## Computed density of states near the Fermi level, maximum atomic spin moment and degree of spin polarisation near the Fermi level for crystals that contain iron

The table below gives density of states near the Fermi level, maximum atomic spin moment and degree of spin polarisation near the Fermi level for 8 crystals that contain iron. All values were obtained from AM05 calculations carried out in VASP.

```
crystal     structure  DOS within 0.2 eV of the Fermi level (states/eV per atom)  max. spin moment of an atom (μB)  degree of spin polarisation (%)
SrTiFe2O6         R32                                                       0.45                               2.6                             66.1
K2FeAgH6       P4/mmm                                                       0.49                               1.9                             81.5
FeGe           P6/mmm                                                       0.80                               1.3                             58.8
Fe2CoPb         F-43m                                                       0.81                               2.7                             38.5
MnAl2FeSn2      P-4m2                                                       0.82                               1.7                             61.9
FeCo2Sn3         Cmmm                                                       1.07                               1.4                             61.9
MnFeCo3Ni3       P4mm                                                       1.24                               2.6                              0.7
FeRu        CsCl type                                                       1.32                               2.4                             24.0
```

The density of states near the Fermi level ranges from 0.45 states/eV per atom for SrTiFe2O6 to 1.32 states/eV per atom for FeRu. A higher degree of spin polarisation near the Fermi level is mostly accompanied by a lower density of states near the Fermi level in this set, though not in every case. FeCo2Sn3 runs against this trend. Its degree of spin polarisation near the Fermi level is higher than that of Fe2CoPb (61.9 % against 38.5 %), yet its density of states near the Fermi level is higher (1.07 states/eV per atom against 0.81 states/eV per atom).